# Point defects in crystals that contain arsenic: distance to the site's neighbours and change in volume per atom

Listed are 11 point defects in crystals that contain arsenic with their distance to the site's neighbours and change in volume per atom, as calculated with PET-OMat-S in UPET 0.3.1.

| crystal | crystal structure | defect | mean distance to neighbours (Å) | change in volume (%) |
|---|---|---|---|---|
| Ga3Sb2As | P3m1 | Te-doped, cell of 24 atoms | 2.805 | 2.981 |
| Al2GaSb2As | Imm2 | Sn-doped, cell of 30 atoms | 2.801 | 1.710 |
| CdAs2 | I4_122 | In-doped, cell of 24 atoms | 2.808 | 1.673 |
| AlIn2As2P | P3m1 | Pb-doped, cell of 24 atoms | 2.728 | 1.617 |
| AlAs | zinc blende | 6.25% Sn | 2.648 | 1.495 |
| TaNb3AsP3 | C2 | 16.7% Se | 2.657 | 1.251 |
| InAs | zinc blende | 6.25% Pb | 2.774 | 1.130 |
| In2AsP | Pmn2_1 | Se-doped, cell of 32 atoms | 2.774 | 0.628 |
| AlGaAsP | Pm | Si-doped, cell of 48 atoms | 2.399 | 0.514 |
| GaAlAs2 | Pmn2_1 | S-doped, cell of 32 atoms | 2.495 | -0.397 |
| AlInAsP | P3m1 | C-doped, cell of 36 atoms | 2.157 | -3.116 |

The distance to the site's neighbours and the change in volume per atom largely follow each other: a larger distance to the site's neighbours usually comes with a larger change in volume per atom. The trend does not hold for Se-doped In2AsP and AlAs with 6.25% Sn. With 2.774 Å against 2.648 Å, the distance to the site's neighbours of Se-doped In2AsP is larger, while its change in volume per atom, 0.628 % against 1.495 %, is smaller.

The mean distance to the site's neighbours is 2.538 Å for the 6 crystals that contain aluminium and 2.764 Å for the remainder. The distance to the site's neighbours is largest for In-doped CdAs2, at 2.808 Å, and smallest for C-doped AlInAsP, at 2.157 Å.